Results for crystals of space group Cm that contain oxygen: band gaps

For 7 crystals of space group Cm that contain oxygen, the table lists band gaps. These are calculated values, obtained with PBE in CP2K 2026.2. For the geometries, I used structures that had been relaxed with PBEsol beforehand. The mean atomic masses come straight from the chemical formulae rather than from the calculations.

| crystal | band gap (eV) | mean atomic mass (u) |
|---|---|---|
| In3Hg5O4 | 0.00 | 117.6 |
| Hf3GeO8 | 3.60 | 61.3 |
| VW3O8 | 0.00 | 60.9 |
| In3Cu5O4 | 0.00 | 60.5 |
| Zr3GeO8 | 3.55 | 39.5 |
| Ti3GeO8 | 2.39 | 28.7 |
| Na3AgH4O4 | 1.14 | 20.4 |

Going down the group in the series Ti3GeO8 2.39 eV, Zr3GeO8 3.55 eV, Hf3GeO8 3.60 eV, the band gap rises at every step. The mean atomic mass and the band gap seem to vary quite independently of each other in these crystals. Split the table into the 3 crystals that contain germanium and the rest, and the mean band gap is 3.18 eV in the first group and 0.28 eV in the second. Measured band gaps are usually larger than those calculated with PBE.